**Point defects in crystals that contain magnesium: change in volume per atom and distance to the site's neighbours**

Here we look at 10 point defects in crystals that contain magnesium. For each one, the change in volume per atom and distance to the site's neighbours were calculated with r2SCAN, using VASP.

```
crystal     crystal structure                      defect  change in volume (%)  mean distance to neighbours (Å)
Mg2Pb            antifluorite  Cu-doped, cell of 24 atoms                 -1.51                            2.880
Mg5In                   P-62m  Sn-doped, cell of 36 atoms                  0.24                            3.173
Mg2ZnCdS4                 R3m  Sb-doped, cell of 32 atoms                  2.59                            2.643
BaMg14Ga                 Amm2                    7.14% Sn                  0.11                            3.239
CsMgF3       cubic perovskite                      25% In                  7.69                            2.327
Li2Mg2BiAs              P-4m2  Cu-doped, cell of 24 atoms                 -2.49                            2.973
MgZn4CdO6                P3m1                      25% Mn                  2.16                            2.037
MgCd2S3                Pmn2_1                    16.7% Sb                  4.41                            2.815
MgGeP2                  I-42d  Sb-doped, cell of 32 atoms                  2.25                            2.588
KMgH3        cubic perovskite  Rb-doped, cell of 40 atoms                  1.07                            2.855
```

The change in volume per atom ranges from -2.49 % for Cu-doped Li2Mg2BiAs up to 7.69 % for CsMgF3 with 25% In. In most cases, a crystal whose change in volume per atom is larger has a smaller distance to the site's neighbours. Compared with MgZn4CdO6 with 25% Mn, MgCd2S3 with 16.7% Sb has the larger change in volume per atom (4.41 % against 2.16 %), yet its distance to the site's neighbours of 2.815 Å is larger than the 2.037 Å of MgZn4CdO6 with 25% Mn.